**Calculated band gaps for crystals that contain oxygen**

Below are calculated values of the band gaps for 15 crystals that contain oxygen. The method throughout was r2SCAN+rVV10, run in VASP 6.6.1. These runs used structures relaxed previously with PBE. Mean atomic masses are worked out from the formulae alone and are not part of the computed results.

| crystal | band gap (eV) | mean atomic mass (u) |
|---|---|---|
| La2LuAlO6 (R-3) | 5.0 | 57.6 |
| SrCaZrHfO6 (I-4) | 4.5 | 49.3 |
| SrCaZr2O6 (Cmmm) | 3.8 | 40.6 |
| HfSn3O8 (C2) | 3.0 | 55.2 |
| Zr2SiGeO8 (Cmm2) | 3.0 | 34.3 |
| MgGaInO4 (R3m) | 2.4 | 39.0 |
| ZrTi3O8 (Cmmm) | 2.3 | 30.2 |
| AlIn3O6 (R3) | 2.2 | 46.7 |
| GaInO3 (P6_3/mmc) | 1.8 | 46.5 |
| InCuO2 (P6_3/mmc) | 0.5 | 52.6 |
| Zn2CuO3 (P6_3mc) | 0.0 | 40.4 |
| W2SiGeO8 (Cmm2) | 0.0 | 49.7 |
| FeNiO2 (P4/mmm) | 0.0 | 36.6 |
| Sr2TaBiO6 (P4/mmm) | 0.0 | 66.1 |
| HfWO2 (P-6) | 0.0 | 98.6 |

Sorting by band gap does not bring the mean atomic mass into any recognisable order here. Of the crystals listed, 4 contain zirconium. Their mean band gap is 3.4 eV, whilst the others come to 1.4 eV.